## Lattice parameter b and density across crystals of space group P1 that contain oxygen

Here we turn to 11 crystals of space group P1 that contain oxygen. Their lattice parameter b and density, as calculated with PBE in Quantum ESPRESSO 7.5, are listed in the table that follows.

| crystal | b (Å) | density (g/cm³) |
|---|---|---|
| SiO2 | 7.14 | 1.9 |
| KIO3 | 7.80 | 3.8 |
| Ti3GeAs4O2 | 6.98 | 3.9 |
| ZnBe10CdO12 | 5.39 | 3.9 |
| YScSiGeO7 | 5.55 | 4.0 |
| NbVZnCdO7 | 5.44 | 4.5 |
| HfSi2GeN4O2 | 5.53 | 4.7 |
| TaNb2VO10 | 5.52 | 5.0 |
| ZrHfTi2O8 | 5.00 | 6.1 |
| ZrHf2TiO8 | 5.10 | 7.5 |
| LaYTa2O8 | 5.24 | 7.9 |

Of the crystals in the table, KIO3 has the largest lattice parameter b, 7.80 Å, and ZrHfTi2O8 the smallest, 5.00 Å. On the whole, crystals with a higher density tend to have a smaller lattice parameter b, although the trend is not without exceptions. Looking closely, HfSi2GeN4O2 and ZnBe10CdO12 do not fit the pattern. The density is 4.7 g/cm³ for HfSi2GeN4O2 and 3.9 g/cm³ for ZnBe10CdO12, while the lattice parameter b is 5.53 Å for HfSi2GeN4O2 and 5.39 Å for ZnBe10CdO12, so the lattice parameter b of HfSi2GeN4O2 is larger. We see the same kind of departure in LaYTa2O8 and ZrHfTi2O8. Of the two, LaYTa2O8 has the higher density, with 7.9 g/cm³ against 6.1 g/cm³ for ZrHfTi2O8, and yet the lattice parameter b of LaYTa2O8, 5.24 Å, is larger than that of ZrHfTi2O8, 5.00 Å. Splitting the table into the 3 crystals that contain hafnium and those that do not, we find mean values of the lattice parameter b of 5.21 Å and 6.13 Å respectively.